This table contains band gap, effective hole mass and effective electron mass of 14 crystals that contain scandium. The values come from LDA calculations run in VASP 6.6.1. Structures used here come from an earlier relaxation with PBEsol.

```
crystal,structure,band gap (eV),hole mass (mₑ),electron mass (mₑ)
ScInN2,Pm,1.383,0.57,0.410
ScZnInO4,R3m,1.811,1.92,0.261
ScBN2,P-4m2,0.476,1.29,0.661
LaLuSc2O6,R32,3.688,0.80,0.673
LiScS2,R-3m,1.264,0.48,0.524
ScInN2,P3m1,1.063,0.41,0.532
Sc2Al3InN6,P31m,2.668,3.48,0.351
LaScBe2O5,Cc,4.168,1.24,1.299
YScSi2O7,C2,4.653,2.30,1.797
ScGaSi2O7,C2,4.100,2.09,0.652
ScInN2,P2/m,1.480,0.60,0.491
ScGaInN3,P3m1,1.484,0.67,0.360
ScAlO3,cubic perovskite,1.394,0.62,0.589
YScAg2H8,I-4,0.754,0.35,0.445
```

The data show a tendency for band gap to increase with effective hole mass: entries with a larger effective hole mass mostly have a larger band gap. The tendency does not hold for ScBN2 compared with ScInN2 (P2/m). With effective hole mass values of 1.29 mₑ and 0.60 mₑ, their band gaps are 0.476 eV and 1.480 eV, so the band gap of ScBN2 is smaller.

The band gap ranges from 0.476 eV for ScBN2 to 4.653 eV for YScSi2O7. Of the crystals listed, 6 contain oxygen. Their mean band gap is 3.302 eV, against 1.321 eV for the others.